For 9 sulfur-doped crystals, the substitution energy, change in volume per atom, distance to the site's neighbours and density of states near the Fermi level were calculated with r2SCAN using VASP 6.6.1, and the table gives the results.

```json
[
  {"crystal": "Ta2WMoC4", "crystal structure": "Amm2", "defect": "S-doped, cell of 24 atoms", "substitution energy (eV)": -1.10, "change in volume (%)": 2.8, "mean distance to neighbours (Å)": 2.364, "DOS within 0.4 eV of the Fermi level (states/eV per atom)": 0.42},
  {"crystal": "Zr2AlC", "crystal structure": "P6_3/mmc", "defect": "S-doped, cell of 32 atoms", "substitution energy (eV)": -0.82, "change in volume (%)": 1.4, "mean distance to neighbours (Å)": 2.445, "DOS within 0.4 eV of the Fermi level (states/eV per atom)": 0.37},
  {"crystal": "LaC2", "crystal structure": "I4/mmm", "defect": "S-doped, cell of 24 atoms", "substitution energy (eV)": -0.71, "change in volume (%)": 1.7, "mean distance to neighbours (Å)": 1.716, "DOS within 0.4 eV of the Fermi level (states/eV per atom)": 0.31},
  {"crystal": "MgAgSb", "crystal structure": "half-Heusler", "defect": "S-doped, cell of 24 atoms", "substitution energy (eV)": 0.25, "change in volume (%)": -1.1, "mean distance to neighbours (Å)": 2.800, "DOS within 0.4 eV of the Fermi level (states/eV per atom)": 0.15},
  {"crystal": "Hf2Ti2CN3", "crystal structure": "P4/mmm", "defect": "S-doped, cell of 32 atoms", "substitution energy (eV)": 0.47, "change in volume (%)": 3.0, "mean distance to neighbours (Å)": 2.421, "DOS within 0.4 eV of the Fermi level (states/eV per atom)": 0.38},
  {"crystal": "Hf4CN3", "crystal structure": "Pm-3m", "defect": "S-doped, cell of 32 atoms", "substitution energy (eV)": 1.62, "change in volume (%)": 2.6, "mean distance to neighbours (Å)": 2.447, "DOS within 0.4 eV of the Fermi level (states/eV per atom)": 0.29},
  {"crystal": "ReB2", "crystal structure": "P6_3/mmc", "defect": "S-doped, cell of 24 atoms", "substitution energy (eV)": 3.20, "change in volume (%)": 3.1, "mean distance to neighbours (Å)": 2.027, "DOS within 0.4 eV of the Fermi level (states/eV per atom)": 0.15},
  {"crystal": "InH2F", "crystal structure": "P4/mmm", "defect": "S-doped, cell of 32 atoms", "substitution energy (eV)": 4.34, "change in volume (%)": -1.1, "mean distance to neighbours (Å)": 2.427, "DOS within 0.4 eV of the Fermi level (states/eV per atom)": 0.11},
  {"crystal": "HfB2", "crystal structure": "P6/mmm", "defect": "S-doped, cell of 54 atoms", "substitution energy (eV)": 5.29, "change in volume (%)": 1.1, "mean distance to neighbours (Å)": 1.986, "DOS within 0.4 eV of the Fermi level (states/eV per atom)": 0.17}
]
```

As the density of states near the Fermi level increases, the substitution energy mostly decreases. Compare S-doped Hf2Ti2CN3 with S-doped LaC2: the density of states near the Fermi level is 0.38 states/eV per atom against 0.31 states/eV per atom, while the substitution energy is 0.47 eV against −0.71 eV, so S-doped Hf2Ti2CN3 has the higher substitution energy despite the higher density of states near the Fermi level.

S-doped Hf4CN3 and S-doped MgAgSb form a further exception. The density of states near the Fermi level of S-doped Hf4CN3, 0.29 states/eV per atom, is higher than the 0.15 states/eV per atom of S-doped MgAgSb, but its substitution energy, 1.62 eV, is higher than the 0.25 eV of S-doped MgAgSb. Of the crystals listed, 5 contain carbon. Their mean substitution energy is −0.11 eV, while that of the others is 3.27 eV. Of all entries, S-doped HfB2 reaches the highest substitution energy (5.29 eV) and S-doped Ta2WMoC4 the lowest (−1.10 eV).